Change in volume per atom, distance to the site's neighbours and substitution energy for a set of tin-doped crystals

The change in volume per atom, distance to the site's neighbours and substitution energy shown below were computed for 9 tin-doped crystals using PET-MAD-S 1.6 in UPET.

```
crystal  crystal structure                      defect  change in volume (%)  mean distance to neighbours (Å)  substitution energy (eV)
Bi                    R-3m  Sn-doped, cell of 32 atoms                −0.604                             3.30                       0.3
In3Ni2               P-3m1  Sn-doped, cell of 30 atoms                −0.010                             2.61                       0.2
Ti3Sb                Pm-3n  Sn-doped, cell of 32 atoms                 0.167                             2.92                       0.6
Nb                     bcc  Sn-doped, cell of 32 atoms                 0.533                             2.93                      −0.7
YAl2           cubic Laves  Sn-doped, cell of 24 atoms                 1.335                             2.89                       0.1
Hf4CN3               Pm-3m  Sn-doped, cell of 32 atoms                 1.338                             2.34                       5.6
GaAs             NiAs type  Sn-doped, cell of 36 atoms                 1.343                             2.78                       0.2
ZrTi2N3             I4/mmm  Sn-doped, cell of 30 atoms                 1.754                             2.22                       5.8
Si2Ge3                 R3m  Sn-doped, cell of 30 atoms                 1.768                             2.56                       0.5
```

A larger distance to the site's neighbours generally goes along with a smaller change in volume per atom in this set. Not every pair follows this pattern. Although Sn-doped Nb has a larger distance to the site's neighbours than Sn-doped In3Ni2, 2.93 Å versus 2.61 Å, its change in volume per atom of 0.533 % is larger than that of Sn-doped In3Ni2, which is −0.010 %. The defects considered here are neutral, and their energies refer to atoms exchanged with the pure elements.